Data brief: lattice parameter c, formation energy, density and volume per atom of crystals of space group I-42d that contain tellurium

Below are lattice parameter c, formation energy, density and volume per atom of 6 crystals of space group I-42d that contain tellurium. None of the values is measured. They were computed in Quantum ESPRESSO 7.5 with PBE.

| crystal | c (Å) | formation energy (eV/atom) | density (g/cm³) | volume per atom (Å³) |
|---|---|---|---|---|
| GaAgTe2 | 12.3407 | −0.284 | 5.67 | 31.7 |
| ZnCdTe2 | 12.7198 | −0.451 | 5.49 | 32.7 |
| MnCdTe2 | 12.8445 | −0.304 | 5.23 | 33.6 |
| AlAgTe2 | 12.2340 | −0.358 | 5.13 | 31.5 |
| AlCuTe2 | 12.1066 | −0.329 | 5.10 | 28.1 |
| MgCdTe2 | 13.1532 | −0.663 | 4.60 | 35.4 |

The largest lattice parameter c belongs to MgCdTe2, at 13.1532 Å. The smallest belongs to AlCuTe2, at 12.1066 Å. Ranking by lattice parameter c gives the ranking by volume per atom without a single change. A mean lattice parameter c of 12.9058 Å holds for the 3 crystals that contain cadmium. The remaining ones average 12.2271 Å.